For 8 crystals that contain titanium, we calculated the minimum direct gap, mean nearest-neighbour distance and density with rSCAN as implemented in GPAW.

```
crystal                minimum direct gap (eV)  mean nearest-neighbour distance (Å)  density (g/cm³)
TiGeO4 (F-43m)                           4.931                                1.750            2.247
TiPtSn (half-Heusler)                    1.632                                2.678           10.150
TiPdGe (half-Heusler)                    1.589                                2.560            7.295
TiPtGe (half-Heusler)                    1.948                                2.574            9.982
TiO2 (P3_121)                            3.985                                1.808            2.248
TiFe2Sn (Heusler)                        0.401                                2.595            8.589
TiPtSi (half-Heusler)                    2.054                                2.542            8.900
TiO2 (rutile)                            2.200                                1.949            4.249
```

Across the table, the mean nearest-neighbour distance spans from 1.750 Å for TiGeO4 up to 2.678 Å for TiPtSn. In most cases, the crystals with the larger mean nearest-neighbour distance also have the higher density. The tendency does not hold for TiPdGe and TiPtSi. Although TiPdGe has a larger mean nearest-neighbour distance, 2.560 Å compared with 2.542 Å, its density of 7.295 g/cm³ is lower than the 8.900 g/cm³ of TiPtSi. The mean nearest-neighbour distance increases steadily along the series TiPtSi 2.542 Å, TiPtGe 2.574 Å, TiPtSn 2.678 Å, in which a single element moves down its group.